Calculations with CHGNet 0.3.0 in the chgnet package gave the density and volume per atom of 12 crystals of space group I-42m, which the table reports. The column of mean atomic mass is derived from the formula alone.

```
crystal     density (g/cm³)  volume per atom (Å³)  mean atomic mass (u)
CdCu2SnTe4            5.776                  31.2                   109
ZnCu2GeSe4            5.342                  22.6                    73
Cu2ZnSnS4             4.475                  20.4                    55
Hf3TiS8               5.856                  19.8                    70
La2WO6                6.070                  17.0                    62
In4CN2O               6.353                  16.8                    64
Ga4CN2O               5.718                  12.2                    42
Zr3HfO8               6.899                  11.6                    48
TiSn3O8               6.401                  11.5                    44
Al4CN2O               3.049                  11.2                    20
BaNbAl2O6             5.667                  11.1                    38
LaScAl2O6             5.344                  10.4                    33
```

CdCu2SnTe4 shows the largest volume per atom in the table, 31.2 Å³. The smallest volume per atom, 10.4 Å³, belongs to LaScAl2O6. Crystals with a higher mean atomic mass tend to have a larger volume per atom. Compared with Cu2ZnSnS4, In4CN2O has a higher mean atomic mass (64 u against 55 u) but a volume per atom that is smaller (16.8 Å³ against 20.4 Å³). This pair runs against the tendency.